Below are density and volume per atom of 13 crystals of space group P4/nmm. None of the values is measured. They were computed in GPAW 26.7.0 with PBE. Mean atomic mass comes from the chemical formula, not from the calculations.

| crystal | mean atomic mass (u) | density (g/cm³) | volume per atom (Å³) |
|---|---|---|---|
| TaMnP | 88.95 | 11.0 | 13.4 |
| MnAuAs | 108.94 | 10.1 | 18.0 |
| NbAg | 100.39 | 9.3 | 18.0 |
| CuPbOF | 76.44 | 8.8 | 14.4 |
| MnAgAs | 79.24 | 7.6 | 17.4 |
| LuClO | 75.47 | 6.5 | 19.2 |
| ZrTiN2 | 41.78 | 6.3 | 11.0 |
| CaBe2Ge2 | 40.67 | 4.2 | 16.1 |
| Al4CoNi | 37.59 | 4.1 | 15.2 |
| LiZr | 49.08 | 3.8 | 21.7 |
| CsLiBr2 | 74.91 | 3.6 | 34.7 |
| TiAl4Cu | 36.56 | 3.3 | 18.3 |
| KMnP | 41.67 | 2.7 | 25.5 |

TaMnP has the highest density in the table: 11.0 g/cm³. KMnP has the lowest: 2.7 g/cm³. The trend is positive. A higher mean atomic mass usually comes with a higher density. Compare CsLiBr2 with CaBe2Ge2. The mean atomic mass of CsLiBr2 is higher, at 74.91 u against 40.67 u. The density of CsLiBr2 is lower, at 3.6 g/cm³ against 4.2 g/cm³. This breaks the trend. CsLiBr2 is less dense than CaBe2Ge2. This holds despite its heavier atoms. The volume per atom of CsLiBr2 is 34.7 Å³. For CaBe2Ge2 it is 16.1 Å³. Since density is mean atomic mass divided by volume per atom, this explains the result. Compare ZrTiN2 and KMnP. Their mean atomic masses are 41.78 u and 41.67 u, nearly equal. Their densities are 6.3 g/cm³ and 2.7 g/cm³, clearly apart.